For 10 crystals that contain tungsten, the phonon-limited resistivity at 300 K, minimum optical phonon frequency, maximum zone-centre phonon frequency without LO shift and volume per atom given below were calculated with r2SCAN using the unnamed plane-wave code.

<table>
<tr><th>crystal</th><th>structure</th><th>resistivity from phonons at 300 K (μΩ cm)</th><th>min. optical phonon at Γ (cm⁻¹)</th><th>max. phonon at Γ, no LO shift (cm⁻¹)</th><th>volume per atom (Å³)</th></tr>
<tr><td>TiAlWC</td><td>P6_3mc</td><td>26.32</td><td>72</td><td>685</td><td>13.3</td></tr>
<tr><td>WMoN</td><td>R3m</td><td>34.79</td><td>113</td><td>631</td><td>12.0</td></tr>
<tr><td>TaWMoN3</td><td>R3</td><td>33.92</td><td>151</td><td>558</td><td>10.3</td></tr>
<tr><td>NbAl6W</td><td>Cmmm</td><td>47.72</td><td>93</td><td>407</td><td>15.3</td></tr>
<tr><td>V3W</td><td>Fm-3m</td><td>14.52</td><td>204</td><td>285</td><td>13.9</td></tr>
<tr><td>WMo2</td><td>P-3m1</td><td>5.54</td><td>182</td><td>242</td><td>15.7</td></tr>
<tr><td>TaWMo2</td><td>F-43m</td><td>5.31</td><td>188</td><td>236</td><td>16.2</td></tr>
<tr><td>W2Mo</td><td>P-3m1</td><td>5.22</td><td>164</td><td>232</td><td>15.8</td></tr>
<tr><td>IrWGe2</td><td>Heusler</td><td>30.97</td><td>113</td><td>206</td><td>14.6</td></tr>
<tr><td>PtWGe2</td><td>Heusler</td><td>14.70</td><td>121</td><td>188</td><td>15.1</td></tr>
</table>

Among these crystals the phonon-limited resistivity at 300 K is highest for NbAl6W (47.72 μΩ cm) and lowest for W2Mo (5.22 μΩ cm). In most cases the phonon-limited resistivity at 300 K is lower where the minimum optical phonon frequency is higher. V3W departs from this: its minimum optical phonon frequency is higher than that of W2Mo (204 cm⁻¹ against 164 cm⁻¹), yet its phonon-limited resistivity at 300 K is higher (14.52 μΩ cm against 5.22 μΩ cm).